### Crystals that contain antimony: minimum optical phonon frequency, volume per atom, maximum zone-centre phonon frequency without LO shift and density

I ran CHGNet 0.3.0 calculations in the chgnet package for 14 crystals that contain antimony. The table gives the resulting minimum optical phonon frequency, volume per atom, maximum zone-centre phonon frequency without LO shift and density for each of them.

| crystal | structure | min. optical phonon at Γ (cm⁻¹) | volume per atom (Å³) | max. phonon at Γ, no LO shift (cm⁻¹) | density (g/cm³) |
|---|---|---|---|---|---|
| GdPtSb | half-Heusler | 85 | 24.637 | 98.8 | 10.7 |
| Th2SbN2 | I4/mmm | 58 | 22.654 | 471.4 | 9.0 |
| InAlSb2 | R3m | 29 | 33.073 | 199.1 | 4.8 |
| Ga4Sb3P | P-43m | 47 | 27.027 | 210.6 | 5.2 |
| LaAl2SbO6 | R32 | −179 | 11.045 | 678.7 | 6.2 |
| Ga4SbAs3 | Pmm2 | 36 | 25.221 | 143.3 | 5.1 |
| PbSbNO2 | P4/mmm | −272 | 13.809 | 555.0 | 9.0 |
| TaSbO4 | Cmmm | −55 | 13.892 | 761.2 | 7.3 |
| Fe2SbO5 | I4_1/amd | −410 | 14.122 | 737.9 | 4.6 |
| GaInSb2 | R3m | 25 | 33.127 | 146.9 | 5.4 |
| TaVSb2O10 | Amm2 | −53 | 16.616 | 880.9 | 4.5 |
| GaInSb2 | P3m1 | 25 | 33.157 | 142.6 | 5.4 |
| Hg3WPb3Sb2O14 | P321 | −54 | 18.106 | 677.8 | 7.5 |
| NaSbTe2 | R-3m | 37 | 32.135 | 86.8 | 5.2 |

I see a tendency for maximum zone-centre phonon frequency without LO shift and volume per atom to move in opposite directions, with some exceptions. Among the exceptions I count InAlSb2 and GdPtSb. Here the crystal with the higher maximum zone-centre phonon frequency without LO shift, InAlSb2 (199.1 cm⁻¹ against 98.8 cm⁻¹), has the larger volume per atom (33.073 Å³ against 24.637 Å³). Among the 6 crystals that contain oxygen, the volume per atom averages 14.598 Å³. The remaining crystals average 28.879 Å³. The table lists the phonon frequencies. Where one of them is negative, the frequency is in fact imaginary, which shows that this form of the structure is not stable.